**Computed values: surface energy, work function and band gap of films with (100) faces**

The table lists the surface energy, work function and band gap of 11 films with (100) faces. All values were calculated with r2SCAN+D3(BJ)-ATM in the unnamed plane-wave code.

| crystal | crystal structure | film | surface energy (J/m²) | work function (eV) | band gap (eV) |
|---|---|---|---|---|---|
| ThCu2Si2(100) | I4/mmm | 4.1 Å | 1.9 | 3.986 | 0.0 |
| Ta5Nb(100) | P2/m | 11.3 Å | 3.1 | 3.990 | 0.0 |
| Ti4O5(100) | I4/m | 9.9 Å | 1.7 | 2.345 | 0.0 |
| LaTiO3(100) | Pnma | 11.2 Å | 1.5 | 2.743 | 0.0 |
| NbSiAs(100) | P4/nmm | 10.4 Å | 2.2 | 4.473 | 0.0 |
| ZrZnAgC2(100) | I-4m2 | 4.1 Å | 1.1 | 3.389 | 0.0 |
| ThGaSi(100) | I-4m2 | 8.3 Å | 1.4 | 3.873 | 0.0 |
| ZrPd7As2(100) | I4/mmm | 4.0 Å | 1.6 | 4.591 | 0.0 |
| AlCu8(100) | I4/mmm | 7.6 Å | 2.0 | 4.484 | 0.0 |
| HfTiSi3Ge(100) | C2 | 8.6 Å | 1.9 | 4.118 | 0.0 |
| In2AgAsSe2(100) | I-4m2 | 6.4 Å | 0.6 | 4.667 | 0.0 |

Here the surface energy does not follow the work function in any clear pattern. ThCu2Si2(100) and Ta5Nb(100) have nearly the same work function, 3.986 eV and 3.990 eV. Their surface energy differs clearly, 1.9 J/m² against 3.1 J/m². The surface energy is highest for Ta5Nb(100) and lowest for In2AgAsSe2(100). The values are 3.1 J/m² and 0.6 J/m².